## Density of states near the Fermi level and mean nearest-neighbour distance of crystals that contain zirconium

The table lists the density of states near the Fermi level and mean nearest-neighbour distance of 13 crystals that contain zirconium. All values were calculated with revPBE in SIESTA 5.4.2.

| crystal | structure | DOS within 0.2 eV of the Fermi level (states/eV per atom) | mean nearest-neighbour distance (Å) |
|---|---|---|---|
| Zr3Cu | Cu3Au type | 1.30 | 3.0703 |
| Zr2GeSn | P3m1 | 0.75 | 2.8712 |
| ZrTi2CoSi4 | Pm | 0.65 | 2.4456 |
| ZrTaGe2 | R-3m | 0.55 | 2.6813 |
| ZrNiSi2 | P4/mmm | 0.48 | 2.7349 |
| ZrTaSi4 | Amm2 | 0.47 | 2.5678 |
| ZrTi2NbN4 | P4mm | 0.43 | 2.1338 |
| ZrTi3Si2Ge2 | Pm | 0.42 | 2.5739 |
| Zr2Nb2MoC5 | R-3m | 0.34 | 2.2683 |
| ZrHf3Si2Ge2 | Pm | 0.29 | 2.6408 |
| ZrTaC2 | P4/mmm | 0.29 | 2.2881 |
| Ba2ZrNbO6 | P4/mmm | 0.24 | 2.2591 |
| Sr2ZrNbO6 | P4/mmm | 0.23 | 2.2271 |

In most pairs of crystals, the one with the larger mean nearest-neighbour distance also has the higher density of states near the Fermi level. Not every crystal fits. ZrHf3Si2Ge2 has the larger mean nearest-neighbour distance (2.6408 Å, against 2.1338 Å for ZrTi2NbN4) but the lower density of states near the Fermi level (0.29 states/eV per atom, against 0.43 states/eV per atom).